**Sulfur-doped crystals: distance to the site's neighbours, change in volume per atom and gap between filled and empty levels**

Below are 14 sulfur-doped crystals. For each one the table gives the distance to the site's neighbours, change in volume per atom and gap between filled and empty levels, as calculated with PBE+D3(BJ) in GPAW.

| crystal | crystal structure | defect | mean distance to neighbours (Å) | change in volume (%) | gap between filled and empty levels (eV) |
|---|---|---|---|---|---|
| Al2Se2BrCl | Pmm2 | S-doped, −1.2% biaxial strain in the (001) plane, cell of 24 atoms | 2.23 | −0.10 | 0.000 |
| HfSnSe4 | P-3m1 | S-doped, cell of 24 atoms | 2.55 | −0.57 | 0.305 |
| As2Se3 | C2/m | S-doped, cell of 30 atoms | 2.51 | −0.63 | 0.595 |
| SnSe2 | CdI2 type | S-doped, cell of 27 atoms | 2.61 | −0.62 | 0.364 |
| MgBr2 | CdI2 type | S-doped, −0.5% biaxial strain in the (0001) plane, cell of 27 atoms | 2.49 | −0.79 | 0.618 |
| ZrHf2Se6 | P-3m1 | S-doped, cell of 36 atoms | 2.55 | −0.39 | 0.157 |
| Ga3InSe4 | P3m1 | S-doped, cell of 32 atoms | 2.40 | −0.70 | 0.593 |
| ZrSn3Se8 | P-3m1 | S-doped, cell of 36 atoms | 2.59 | −0.43 | 0.058 |
| WMo2Se6 | Cm | S-doped, cell of 27 atoms | 2.41 | −0.63 | 0.772 |
| Bi4Se3 | R-3m | S-doped, cell of 28 atoms | 2.79 | −0.60 | 0.029 |
| WMoSe4 | Pmma | S-doped, cell of 24 atoms | 2.41 | −0.70 | 0.755 |
| WMo3TeSe7 | Cm | S-doped, cell of 24 atoms | 2.41 | −0.71 | 0.693 |
| Ga2In2TeSe3 | P3m1 | S-doped, cell of 32 atoms | 2.54 | −0.66 | 0.202 |
| GaIn3TeSe3 | P3m1 | S-doped, cell of 32 atoms | 2.55 | −0.66 | 0.294 |

Of all entries, S-doped WMo2Se6 has the largest gap between filled and empty levels at 0.772 eV, and S-doped Al2Se2BrCl has the smallest gap between filled and empty levels at 0.000 eV. Crystals with a larger change in volume per atom tend to have a smaller gap between filled and empty levels, though there are exceptions. Counterexample: S-doped WMo2Se6, change in volume per atom −0.63 %, gap between filled and empty levels 0.772 eV, against S-doped Ga3InSe4, change in volume per atom −0.70 %, gap between filled and empty levels 0.593 eV. The change in volume per atom is larger for S-doped WMo2Se6, the gap between filled and empty levels larger. Of the crystals listed, 3 contain molybdenum. Their mean gap between filled and empty levels is 0.740 eV, while the others have a mean of 0.292 eV.